**Point defects in crystals that contain oxygen: maximum atomic spin moment and gap between filled and empty levels**

The table below lists 10 point defects in crystals that contain oxygen with their maximum atomic spin moment and gap between filled and empty levels, all calculated with DD-r2SCANH in VASP 6.6.1. These runs start from structures that had already been relaxed with HSE06.

```
crystal,crystal structure,defect,max. spin moment of an atom (μB),gap between filled and empty levels (eV)
SiO2,P4_12_12,12.5% C,0.89,7.28
Al2O3,R-3c,"Ag-doped, cell of 70 atoms",0.85,4.36
Ga4CdO7,C2/c,"Ga vacancy (site 2 of 2), cell of 23 atoms",0.78,4.50
Sc2Ge2O7,C2/m,"In-doped, cell of 33 atoms",0.72,4.40
MgAl2O4,Cmcm,"As-doped, cell of 70 atoms",0.41,4.03
Li3PO4,Pmn2_1,"Br-doped, cell of 32 atoms",0.30,4.67
Sc6TeO12,R-3,"Ti-doped, cell of 38 atoms",0.29,2.29
HfSiO4,I4_1/amd,"Ba-doped, cell of 48 atoms",0.27,1.43
Al4CO4,Cmc2_1,3.12% Pb,0.26,3.30
BaAl2O4,P6_322,8.33% Pb,0.20,3.41
```

There is a tendency for the gap between filled and empty levels to be larger where the maximum atomic spin moment is larger. Ag-doped Al2O3 has a larger maximum atomic spin moment than Br-doped Li3PO4 (0.85 μB vs. 0.30 μB), yet the gap between filled and empty levels of Ag-doped Al2O3 is smaller: 4.36 eV vs. 4.67 eV. BaAl2O4 with 8.33% Pb sits at the low end with a maximum atomic spin moment of 0.20 μB, and SiO2 with 12.5% C at the high end with 0.89 μB.